Table of maximum gap near the Fermi level, defect formation energy and maximum atomic spin moment: chlorine vacancies

This table holds the maximum gap near the Fermi level, defect formation energy and maximum atomic spin moment of 12 chlorine vacancies, calculated with PBEsol in VASP 6.6.1.

| crystal | crystal structure | defect | max. gap near the Fermi level (eV) | defect formation energy (eV) | max. spin moment of an atom (μB) |
|---|---|---|---|---|---|
| CsCl | CsCl type | Cl vacancy, cell of 31 atoms | 4.2 | 4.432 | 0.01 |
| Cs3Rb3IBr2Cl3 | Cmm2 | Cl vacancy (next to 2 Br, 4 Cl, 4 Cs and 4 Rb), cell of 35 atoms | 3.2 | 4.407 | 0.01 |
| KNa4Cl5 | Immm | Cl vacancy (site 3 of 3), cell of 29 atoms | 3.8 | 4.308 | 0.01 |
| Na3BrCl2 | I4/mmm | Cl vacancy, cell of 29 atoms | 3.5 | 4.411 | 0.02 |
| BaClF | P4/nmm | Cl vacancy, cell of 23 atoms | 4.3 | 4.528 | 0.02 |
| Sr3AsCl3 | Pm-3m | Cl vacancy, cell of 27 atoms | 0.8 | 4.517 | 0.03 |
| LuInAsCl | – | Cl vacancy, sheet, cell of 35 atoms | 0.9 | 4.351 | 0.10 |
| Cs2NaAlCl6 | Fm-3m | Cl vacancy, cell of 29 atoms | 2.9 | 3.991 | 0.16 |
| KClO3 | P2_1/m | Cl vacancy, cell of 39 atoms | 2.7 | 1.549 | 0.34 |
| CsNiCl3 | P6_3/mmc | Cl vacancy, cell of 29 atoms | 0.3 | 1.862 | 1.41 |
| KFeCl4 | P2_1/c | Cl vacancy (site 2 of 4), cell of 23 atoms | 1.1 | 1.308 | 3.71 |
| NaMnCl3 | R-3 | Cl vacancy, cell of 29 atoms | 1.5 | 3.633 | 4.39 |

Of all entries, the Cl vacancy in BaClF comes out with the largest maximum gap near the Fermi level (4.3 eV). The smallest maximum gap near the Fermi level is that of the Cl vacancy in CsNiCl3, at 0.3 eV. Sorting by maximum atomic spin moment roughly reverses the order by maximum gap near the Fermi level, since larger maximum atomic spin moments tend to come with smaller maximum gaps near the Fermi level. I note the Cl vacancy in KClO3 against the Cl vacancy in Sr3AsCl3 as an exception: the maximum atomic spin moment is 0.34 μB vs. 0.03 μB, so the maximum atomic spin moment of the Cl vacancy in KClO3 is larger, while its maximum gap near the Fermi level, 2.7 eV, is larger than the 0.8 eV I get for the Cl vacancy in Sr3AsCl3.

Neutral defects only. The pure elements are the reservoir for the atoms exchanged.